**Computed mean nearest-neighbour distance, density of states near the Fermi level and formation energy across crystals that contain niobium**

Below are the mean nearest-neighbour distance, density of states near the Fermi level and formation energy of 6 crystals that contain niobium. All values come from PBE calculations run in SIESTA.

```
crystal   structure  mean nearest-neighbour distance (Å)  DOS within 0.2 eV of the Fermi level (states/eV per atom)  formation energy (eV/atom)
Ti7Nb         Im-3m                                2.826                                                       2.19                       0.083
NbWMo          Fmm2                                2.744                                                       0.50                      -0.063
NbRh3    Cu3Au type                                2.756                                                       0.61                      -0.537
NbSi2        P6_422                                2.592                                                       0.39                      -0.564
NbP         WC type                                2.550                                                       0.28                      -1.030
TaNb3N4        Cmmm                                2.202                                                       0.47                      -1.156
```

For mean nearest-neighbour distance, the range runs from 2.202 Å for TaNb3N4 up to 2.826 Å for Ti7Nb. Looking across the table, formation energy and mean nearest-neighbour distance tend to rise together, although the trend is not strict. For NbWMo and NbRh3, things go the other way: NbWMo leads in formation energy with -0.063 eV/atom against -0.537 eV/atom, but its mean nearest-neighbour distance is smaller, at 2.744 Å compared with 2.756 Å.